Results for crystals of two elements: volume per atom and density

Below are calculated volume per atom and density for 8 crystals of two elements. The values come from BLYP+D3 calculations run in GPAW 26.7.0.

| crystal | volume per atom (Å³) | density (g/cm³) |
|---|---|---|
| MoP (WC type) | 14.63 | 7.2 |
| TaS2 (CdI2 type) | 19.89 | 6.8 |
| HfS2 (CdI2 type) | 22.75 | 5.9 |
| GaN (wurtzite) | 12.04 | 5.8 |
| SnS2 (CdI2 type) | 24.00 | 4.2 |
| ZnS (wurtzite) | 19.62 | 4.1 |
| MgB2 (P6/mmm) | 9.23 | 2.8 |
| SiO2 (R32) | 16.36 | 2.0 |

The volume per atom does not follow the density in any clear way. Density is set by two quantities: mean atomic mass and volume per atom. Their ratio in u/Å³, multiplied by 1.6605, is the density in g/cm³.